### Computed defect formation energy and outward shift of the neighbours, point defects in crystals that contain germanium

For 12 point defects in crystals that contain germanium, the table gives the defect formation energy and outward shift of the neighbours as calculated with PET-OMat-S in UPET 0.3.1.

| crystal | crystal structure | defect | defect formation energy (eV) | mean outward shift of neighbours (Å) |
|---|---|---|---|---|
| Si4Ge5Pb | R3m | Pb-on-Si antisite (site 4 of 4), cell of 30 atoms | 0.809 | 0.236 |
| SnGeSiC | R3m | Sn-on-Si antisite, cell of 28 atoms | 1.255 | 0.171 |
| NiRuGe4 | R-3m | Ge-on-Ni antisite, cell of 24 atoms | 1.469 | 0.166 |
| Ge2SiN4 | Pm | Ge-on-Si antisite (site 2 of 2), cell of 28 atoms | 2.286 | 0.079 |
| ZnGeP2 | I-42d | Ge-on-Zn antisite, cell of 32 atoms | 1.638 | 0.023 |
| SiGe | Pm | Si-on-Ge antisite (site 3 of 4), cell of 32 atoms | -0.056 | -0.042 |
| Si4GeSn3 | P-43m | Si-on-Ge antisite, cell of 32 atoms | 0.055 | -0.055 |
| CaBe2Ge2 | P4/nmm | Be-on-Ge antisite (4-fold site), cell of 30 atoms | 0.450 | -0.060 |
| HfGe2 | Cmcm | Hf vacancy, cell of 29 atoms | 2.506 | -0.083 |
| Pt2Ge | P-62m | Ge vacancy (site 1 of 2), cell of 26 atoms | 1.955 | -0.094 |
| Si15Ge | Amm2 | Si vacancy (site 3 of 8), cell of 31 atoms | 3.276 | -0.125 |
| GePb2 | I-4m2 | Ge-on-Pb antisite (next to 2 Ge and 2 Pb), cell of 30 atoms | -0.920 | -0.224 |

The outward shift of the neighbours does not follow the defect formation energy in any clear way here. The defect formation energy ranges from -0.920 eV for the Ge-on-Pb antisite in GePb2 to 3.276 eV for the Si vacancy in Si15Ge.